We list 9 crystals that contain cadmium in the table below. Each row shows the Debye temperature, shear modulus and band gap of one crystal. These values were computed with PBEsol in GPAW 26.7.0.

```
crystal      structure  elastic Debye temperature (K)  shear modulus (GPa)  band gap (eV)
ZnCdF4            Cmmm                         318.89                 26.7           2.86
MgZnCd2O4         P3m1                         311.06                 27.9           0.31
ZnAlCdAgS4         I-4                         280.68                 23.2           1.48
Zn3Cd3Se2S4       P3m1                         249.43                 22.2           1.11
CdSnAs2           R-3m                         242.88                 29.9           0.00
Li2CdCl4        spinel                         228.32                 10.7           3.61
ZnCd3TeSe2S       Amm2                         194.60                 16.8           0.00
Mg2CdTe2Se        P3m1                         186.33                 13.5           1.12
Cs2CdPbCl6       Fm-3m                         173.76                 11.3           2.29
```

In most cases, the crystal with the higher shear modulus also has the higher Debye temperature. CdSnAs2 and ZnCdF4 form an exception. CdSnAs2 has the higher shear modulus of the two, with 29.9 GPa against 26.7 GPa. Its Debye temperature, however, is lower, with 242.88 K against 318.89 K.

These results say nothing about whether each crystal can be made. Some are known only from calculations.